# A table of band gaps for crystals that contain chlorine

For 7 crystals that contain chlorine, the table gives the band gaps. These are calculated values, obtained with G0W0@PBEsol in VASP. The structures used here come from an earlier relaxation with PBE+D3(BJ). The mean atomic mass is not a result of the calculations. It follows directly from the formula.

\begin{tabular}{lrr}
\hline
crystal & band gap (eV) & mean atomic mass (u) \\
\hline
As2Te2ICl (P3m1) & 1.0 & 94.6 \\
InTeCl (P6\_3mc) & 1.2 & 92.6 \\
NbS2Cl2 (C2/m) & 2.4 & 45.6 \\
GaAuCl4 (C2/m) & 2.6 & 68.1 \\
CdHgCl4 (P-4m2) & 3.3 & 75.8 \\
AlCl3 (C2/m) & 7.8 & 33.3 \\
MgCl2 (R-3m) & 8.1 & 31.7 \\
\hline
\end{tabular}

The band gap and the mean atomic mass tend to move in opposite directions, so a larger band gap usually comes with a lower mean atomic mass. One exception is CdHgCl4, with a band gap of 3.3 eV and a mean atomic mass of 75.8 u, compared with NbS2Cl2, with a band gap of 2.4 eV and a mean atomic mass of 45.6 u. Its band gap is larger, but its mean atomic mass is higher. The band gap spans from 1.0 eV for As2Te2ICl to 8.1 eV for MgCl2.